This table holds calculated values, not measured ones: the volume per atom and density of 11 crystals that contain osmium, obtained with PBE in VASP 6.6.1. The mean atomic mass is not a result of the calculations. It follows from the formula.

| crystal | volume per atom (Å³) | mean atomic mass (u) | density (g/cm³) |
|---|---|---|---|
| OsB2Sb3 (P4/mmm) | 17.64 | 96.19 | 9.05 |
| NaOs (P3m1) | 17.72 | 106.61 | 9.99 |
| TmOsH (P4/mmm) | 13.83 | 120.06 | 14.41 |
| Os3C (Cu3Au type) | 13.31 | 145.68 | 18.17 |
| ZnOs2 (P6/mmm) | 14.84 | 148.61 | 16.63 |
| ZnOs2 (P6_3/mmc) | 14.38 | 148.61 | 17.16 |
| OsTe (Immm) | 20.41 | 158.91 | 12.93 |
| RuOs2 (I4_1/amd) | 15.97 | 160.51 | 16.69 |
| GaOs4 (Cmmm) | 16.52 | 166.13 | 16.70 |
| GaOs4 (Pm-3m) | 17.20 | 166.13 | 16.04 |
| HgOs3 (Cu3Au type) | 15.74 | 192.82 | 20.34 |

A higher density usually goes with a smaller volume per atom here. Compare GaOs4 (Cmmm) with TmOsH. Although GaOs4 (Cmmm) has the higher density, 16.70 g/cm³ against 14.41 g/cm³, its volume per atom of 16.52 Å³ is larger than that of TmOsH, 13.83 Å³. I find GaOs4 (Cmmm) denser than TmOsH even though its volume per atom is larger. Its atoms weigh 166.13 u on average, against 120.06 u in TmOsH, and this outweighs the extra volume. The volume per atom ranges from 13.31 Å³ for Os3C to 20.41 Å³ for OsTe.